Work function and density of states near the Fermi level of films that contain lithium

The table below lists 12 films that contain lithium. For each crystal it gives the work function and density of states near the Fermi level. All values were calculated with LDA in SIESTA. The crystal structures were relaxed before these calculations. This was done with another method, PBEsol.

```
crystal	crystal structure	film	work function (eV)	DOS within 0.2 eV of the Fermi level (states/eV per atom)
NaLiTi2O4(010)	C2/m	5.8 Å	2.60	0.368
LiAgAu(0001)	–	14 Å, Li at the surface	3.06	0.358
LiTiO2(11-20)	R-3m	4.3 Å	3.06	0.180
LiMgSn(110)	half-Heusler	4.5 Å	3.11	0.777
LiMoO2(11-20)	R-3m	4.1 Å	3.18	0.491
Li2AgGe(110)	Heusler	8.7 Å	3.31	0.382
LiGa2Ir(110)	Heusler	4.3 Å	3.81	0.391
Li4VNiO4F2(100)	–	9 Å, Ni at the surface	4.14	0.369
Li3Ga2(0001)	R-3m	9.2 Å	4.24	0.447
LiGaPd2(110)	Heusler	4.2 Å	4.26	0.363
Li4VFeO4F2(100)	–	9 Å, Fe at the surface	4.50	0.350
LiNiO2(100)	C2/m	7.1 Å	6.66	0.575
```

Which crystal has the largest work function? The answer is LiNiO2(100), with 6.66 eV. The smallest work function is found for NaLiTi2O4(010), with 2.60 eV. Sorting the crystals by density of states near the Fermi level does not sort them by work function. No clear link between the two appears here. Look at NaLiTi2O4(010) and LiGaPd2(110). They nearly share the same density of states near the Fermi level: 0.368 states/eV per atom against 0.363 states/eV per atom. But the work function of NaLiTi2O4(010) is 2.60 eV, while that of LiGaPd2(110) is 4.26 eV.